### Results for crystals that contain copper: elastic constant C44, elastic constant C11, volume per atom and formation energy

For 20 crystals that contain copper, the elastic constant C44, elastic constant C11, volume per atom and formation energy were calculated with SevenNet-l3i5 using SevenNet 0.13.0, and the results are gathered in the following table.

```
crystal        structure  C44 (GPa)  C11 (GPa)  volume per atom (Å³)  formation energy (eV/atom)
Ni2Cu3Rh3           R-3m         27     277.03                12.705                      0.0999
Al2CuAuO4          P-6m2         32     276.18                10.880                     −1.9817
Mg2ZnCuO4           P4mm         85     269.52                 9.721                     −1.7702
Co3Ni3Cu2          P-4m2        122     266.63                11.124                      0.0489
NiCu2Ir             P4mm         85     260.64                12.527                      0.1133
Al2Cu3Ru3           R-3m         19     257.39                13.580                     −0.1181
AlCoCuIr           I-4m2         73     238.13                12.717                     −0.2767
Cu3Rh3Sn2           R-3m          3     194.16                15.249                     −0.1622
CuBiO3              R-3c         44     190.55                13.935                     −0.7493
Al3CuRh            P-3m1         33     175.27                15.452                     −0.5891
ZrAlCu2          Heusler         35     161.27                15.222                     −0.3669
Zr2CuPt           P4/mmm         44     152.33                18.179                     −0.5432
GaCuO2              P3m1         15     140.08                12.299                     −1.0357
CoCu3              Fm-3m         93     138.68                11.491                      0.1484
GaCuO2               R3m         15     132.77                12.388                     −1.0452
GaNiCuAg           F-43m         51     132.05                13.719                     −0.0542
FeCu2MoSb2          P4mm          8     131.97                16.628                      0.2627
ZnCuAs      half-Heusler         18      73.98                17.180                      0.0028
AlInCu2Se4         P-3m1          5      59.13                24.776                     −0.3532
TaCuAg2Te4         P-42m         10      24.02                32.506                     −0.2677
```

No clear relation between the formation energy and the volume per atom emerges from these results. The mean formation energy is −1.3164 eV/atom among the 5 crystals that contain oxygen and −0.1370 eV/atom among those that do not.